**Crystals of space group I4/mmm that contain molybdenum: minimum optical phonon frequency and shear modulus**

Below are the minimum optical phonon frequency and shear modulus of 9 crystals of space group I4/mmm that contain molybdenum. They come from PET-OMat-S calculations in UPET.

```
crystal     min. optical phonon at Γ (cm⁻¹)  shear modulus (GPa)
AlMo2                                 173.2                   75
W2MoSi6                               109.2                  161
ZrMo2CN2                               56.8                  102
Co2NiMo2                               83.7                   60
NiMo2                                 125.2                   49
Ta3Mo2                                 67.9                   56
MoSi2                                 268.2                  164
Al3Mo2                                122.0                   69
Ni2Mo3Si10                             82.6                   97
```

Shear modulus and minimum optical phonon frequency vary without a clear pattern across the table. MoSi2 has the highest minimum optical phonon frequency, 268.2 cm⁻¹. ZrMo2CN2 has the lowest minimum optical phonon frequency, 56.8 cm⁻¹.